Calculated density and mean nearest-neighbour distance for crystals of space group Imma

Take 14 crystals of space group Imma. Their density and mean nearest-neighbour distance were worked out with PET-MAD-S 1.6 in UPET, and that is what the table shows. The mean atomic mass isn't a result of the calculations. It follows directly from the formula.

| crystal | density (g/cm³) | mean nearest-neighbour distance (Å) | mean atomic mass (u) |
|---|---|---|---|
| Si2C | 3.076 | 1.82 | 22.7 |
| MgH2 | 0.893 | 1.84 | 8.8 |
| ZrHfIn2N4 | 9.326 | 2.28 | 69.4 |
| SiGe4 | 4.740 | 2.43 | 63.7 |
| PtSnS4 | 5.460 | 2.43 | 73.7 |
| PtSnSe4 | 6.763 | 2.56 | 104.9 |
| SiSn2 | 4.949 | 2.63 | 88.5 |
| TaVRe | 14.788 | 2.68 | 139.4 |
| ZrAlCu | 6.259 | 2.69 | 60.6 |
| BaSrCl2F2 | 4.247 | 2.75 | 55.6 |
| PtSnTe4 | 7.221 | 2.75 | 137.4 |
| MgHgTe2 | 7.195 | 2.99 | 120.0 |
| Sn | 7.177 | 3.02 | 118.7 |
| Pb2TeSe | 7.943 | 3.15 | 155.2 |

TaVRe comes out with the highest density in the table, 14.788 g/cm³, while MgH2 has the lowest, 0.893 g/cm³. There is a tendency here: where the density is higher, the mean atomic mass is usually higher too. An exception is ZrHfIn2N4: its density is higher than that of Sn (9.326 g/cm³ against 7.177 g/cm³), yet its mean atomic mass is lower (69.4 u against 118.7 u). Although the atoms in Sn are heavier than those in ZrHfIn2N4, the volume per atom is 27.467 Å³ against 12.361 Å³, and that extra room is what makes Sn the less dense crystal.